## On the formation energy and effective electron mass of crystals of two elements

The table below lists the formation energy and effective electron mass of 14 crystals of two elements, all calculated at the rVV10 level with VASP 6.6.1.

```
crystal  structure  formation energy (eV/atom)  electron mass (mₑ)
ThS3        P2_1/m                       -1.69                 0.7
SnO           Cmce                       -1.35                 0.3
BN        P6_3/mmc                       -1.34                 0.5
ThSe3       P2_1/m                       -1.34                 0.4
PbO         P4/nmm                       -1.26                 0.2
PbS      rock salt                       -0.69                 0.2
SnS           Pnma                       -0.61                 0.2
MoSe2     P6_3/mmc                       -0.59                 0.6
MoSe2          R3m                       -0.59                 0.7
Al2Se5        C2/m                       -0.57                 0.2
WSe2      P6_3/mmc                       -0.45                 0.5
GeSe          Pnma                       -0.26                 0.3
MoTe2     P6_3/mmc                       -0.17                 0.5
WTe2      P6_3/mmc                        0.04                 0.5
```

The formation energy ranges from -1.69 eV/atom for ThS3 to 0.04 eV/atom for WTe2. Within this table, the formation energy and the effective electron mass show no clear relation to one another. A similar formation energy does not guarantee a similar effective electron mass: SnO (-1.35 eV/atom) and BN (-1.34 eV/atom) have effective electron masses of 0.3 mₑ and 0.5 mₑ respectively.